Table of Young's modulus, volume per atom, bulk modulus and Debye temperature for crystals that contain iron

Here are 19 crystals that contain iron with their Young's modulus, volume per atom, bulk modulus and Debye temperature. The values come from EAM calculations run in LAMMPS 22 Jul 2025.

\begin{tabular}{lrrrr}
\hline
crystal & Young's modulus (GPa) & volume per atom (Å³) & bulk modulus (GPa) & elastic Debye temperature (K) \\
\hline
FeCoNiCu (Pmn2\_1) & 147.8 & 11.4 & 139 & 377 \\
FeNi2Cu (R3m) & 158.6 & 11.3 & 146 & 391 \\
Fe6PdPt (P4/mmm) & 117.1 & 12.3 & 148 & 292 \\
Fe4Ni2PdPt (Pmm2) & 128.7 & 12.1 & 155 & 302 \\
FeCoNi2 (I-4m2) & 167.3 & 11.1 & 160 & 404 \\
Fe2Ni4CuPt (P2/m) & 163.3 & 11.4 & 164 & 350 \\
Fe3Ni8Pt (Pmmm) & 173.9 & 11.2 & 169 & 377 \\
Fe2Co2Ni3Pt (Pmm2) & 154.0 & 11.4 & 174 & 339 \\
Fe2Co3Pd3 (P4mm) & 146.1 & 12.7 & 181 & 334 \\
FeAu3 (Cu3Au type) & 128.9 & 15.5 & 181 & 221 \\
Fe3Pd4Pt (Pmmm) & 163.8 & 13.6 & 182 & 315 \\
FeNi2Pt2 (Imm2) & 132.2 & 12.4 & 188 & 258 \\
Fe3CoNi5Pt3 (Pmm2) & 151.1 & 11.7 & 188 & 304 \\
Fe6Co6NiPt (P4mm) & 181.3 & 11.5 & 189 & 390 \\
Fe2PdPt (Cmmm) & 158.4 & 13.0 & 194 & 299 \\
FeMo3 (R-3m) & 271.4 & 14.7 & 208 & 447 \\
FeCo3Pt4 (P-4m2) & 174.5 & 12.9 & 223 & 283 \\
FePd2Pt (Pmmm) & 176.6 & 13.8 & 227 & 301 \\
FeAuPt2 (P4/mmm) & 179.6 & 14.4 & 245 & 259 \\
\hline
\end{tabular}

- There is a rough trend. A higher bulk modulus usually comes with a larger volume per atom.
- FeCo3Pt4 and FeAu3 go against this. FeCo3Pt4 has the higher bulk modulus of the two (223 GPa against 181 GPa), yet its volume per atom is smaller: 12.9 Å³ against 15.5 Å³.
- 10 of the crystals contain nickel. Their volume per atom averages 11.6 Å³, while the others come to 13.7 Å³.